For 9 crystals of space group R3m, we calculated the lattice parameter a and density with PBE+D4, using VASP. The results are collected in the table that follows.

```
crystal    a (Å)  density (g/cm³)
Sb2Te2Se  4.1868              6.5
GaInTe2   4.1888              5.7
In2TeSe   4.1871              5.6
GaInSe3   3.9303              5.5
GaInSe2   3.8910              5.3
MgAlInO4  3.2925              4.8
GaInS2    3.7197              4.4
MgCdS2    4.0650              3.5
SiC       3.0746              3.2
```

Crystals with a higher density tend to have a larger lattice parameter a as well. One exception is GaInSe2. Its density of 5.3 g/cm³ is higher than the 3.5 g/cm³ of MgCdS2, but its lattice parameter a, at 3.8910 Å, is smaller than that of MgCdS2, at 4.0650 Å. Of the crystals in the table, 3 contain tellurium. Their mean lattice parameter a is 4.1876 Å, against 3.6622 Å for the others. The largest lattice parameter a belongs to GaInTe2 (4.1888 Å), while SiC has the smallest (3.0746 Å).